### Maximum shift of a host atom, defect formation energy and outward shift of the neighbours of point defects in crystals that contain silicon

I ran 10 point defects in crystals that contain silicon through GPAW at the PBEsol level. The table gives their maximum shift of a host atom, defect formation energy and outward shift of the neighbours.

| crystal | crystal structure | defect | max. shift of a host atom (Å) | defect formation energy (eV) | mean outward shift of neighbours (Å) |
|---|---|---|---|---|---|
| MoSi3C4 | P3m1 | Mo vacancy, cell of 31 atoms | 0.17 | 2.9 | 0.14 |
| Si2Ge | P3m1 | Si-on-Ge antisite (site 2 of 4), cell of 36 atoms | 0.04 | 0.0 | -0.04 |
| Si5Ge | Imm2 | Si-on-Ge antisite, cell of 30 atoms | 0.04 | 0.0 | -0.04 |
| SiGe3 | P3m1 | Si-on-Ge antisite (site 3 of 9), cell of 36 atoms | 0.04 | -0.1 | -0.04 |
| WSi2 | P6_222 | W vacancy, cell of 26 atoms | 0.12 | 2.2 | -0.06 |
| CoNi3Si8 | Cmmm | Ni vacancy (site 1 of 2), cell of 23 atoms | 0.17 | 2.6 | -0.07 |
| SiGe2C | Cm | C vacancy (site 1 of 2), cell of 31 atoms | 0.28 | 0.4 | -0.14 |
| Si3Ge | Pmm2 | Si vacancy (site 3 of 3), +1% biaxial strain in the (100) plane, cell of 31 atoms | 0.36 | 3.2 | -0.18 |
| Si7Sn2C | Cm | Sn vacancy (site 2 of 2), cell of 29 atoms | 1.31 | 1.1 | -0.62 |
| SiGe2Pb | R3m | Pb vacancy, cell of 27 atoms | 0.83 | 0.4 | -0.65 |

If you sort by maximum shift of a host atom, the outward shift of the neighbours mostly drops as you go. A larger maximum shift of a host atom tends to mean a smaller outward shift of the neighbours. Compare the Mo vacancy in MoSi3C4 with the Si-on-Ge antisite in Si2Ge. The Mo vacancy in MoSi3C4 has a larger maximum shift of a host atom (0.17 Å against 0.04 Å). Its outward shift of the neighbours, though, is larger: 0.14 Å against -0.04 Å. The Mo vacancy in MoSi3C4 has the largest outward shift of the neighbours, at 0.14 Å. The Pb vacancy in SiGe2Pb has the smallest, at -0.65 Å.

For the defects: they are neutral, and atoms go to or come from the pure elements.